Calculated volume per atom and density of crystals that contain oxygen

We calculated the volume per atom and density of 9 crystals that contain oxygen with MACE-MPA-0 as implemented in MACE, and the table that follows reports the values obtained. The mean atomic mass is included for comparison. It follows from the formula and is not an outcome of the calculations.

| crystal | structure | mean atomic mass (u) | volume per atom (Å³) | density (g/cm³) |
|---|---|---|---|---|
| Ba2CuO3 | Immm | 64.4 | 17.520 | 6.101 |
| Ti2Ge2TeO | P4mm | 64.1 | 16.592 | 6.415 |
| Ti5VO10 | Amm2 | 28.1 | 11.906 | 3.925 |
| SiGeSn2O8 | Immm | 38.8 | 10.652 | 6.056 |
| SiGeO4 | P2_12_12 | 27.5 | 8.688 | 5.247 |
| Mg2ZnO3 | C2/c | 27.0 | 9.806 | 4.572 |
| Y2SeO2 | I4/mmm | 57.8 | 17.928 | 5.350 |
| Sr3Hf2SnO9 | P4/mmm | 58.8 | 14.066 | 6.946 |
| Ba3TaNbO8 | R3m | 62.6 | 18.431 | 5.640 |

Crystals with a higher density tend to have a higher mean atomic mass as well, although the trend is not strict. An exception to the trend appears when Sr3Hf2SnO9 is compared with Ba2CuO3. The density of Sr3Hf2SnO9, 6.946 g/cm³, is higher than that of Ba2CuO3, 6.101 g/cm³, and still its mean atomic mass is lower, 58.8 u against 64.4 u.

Even with its heavier atoms, Ba2CuO3 ends up less dense than Sr3Hf2SnO9. The volume per atom of Ba2CuO3 is 17.520 Å³, compared with 14.066 Å³ for Sr3Hf2SnO9, and as density equals mean atomic mass divided by volume per atom, this explains the difference. Of all the crystals listed, Sr3Hf2SnO9 shows the highest density (6.946 g/cm³) and Ti5VO10 the lowest (3.925 g/cm³). For SiGeO4 the density is 5.247 g/cm³ and for Y2SeO2 it is 5.350 g/cm³, so the two hardly differ, yet the mean atomic mass amounts to 27.5 u in the first case and 57.8 u in the second.